This table gathers calculated values of the minimum direct gap and electron affinity for 7 films that contain arsenic. All of them come from r2SCAN+rVV10 calculations run in the unnamed code. A prior relaxation with r2SCAN provided the crystal structures on which these calculations are based.

| crystal | crystal structure | film | minimum direct gap (eV) | electron affinity (eV) |
|---|---|---|---|---|
| Al2In3As5(11-20) | R3m | 4.2 Å | 2.19 | 3.6 |
| Al2GaIn2As5(11-20) | R3m | 8.3 Å | 1.61 | 3.9 |
| Ga2In3As5(11-20) | R3m | 8.4 Å | 1.29 | 3.9 |
| In5Sb2AsP2(11-20) | R3m | 8.7 Å | 1.16 | 3.9 |
| Al2Ga2AsP3(010) | Cm | 5.9 Å | 0.71 | 5.0 |
| CdPbAsP(010) | Cc | 12.9 Å | 0.39 | 4.7 |
| FeAsSe(001) | P2_1/c | 10.8 Å | 0.22 | 5.0 |

As a broad tendency, the crystals with a larger minimum direct gap are the ones with a smaller electron affinity, though not in every case. One exception is Al2Ga2AsP3(010) compared with CdPbAsP(010). Although the minimum direct gap of Al2Ga2AsP3(010) is larger, at 0.71 eV against 0.39 eV, its electron affinity of 5.0 eV is larger than the 4.7 eV of CdPbAsP(010). A mean minimum direct gap of 1.56 eV is found for the 4 crystals that contain indium, and one of 0.44 eV for the remaining crystals.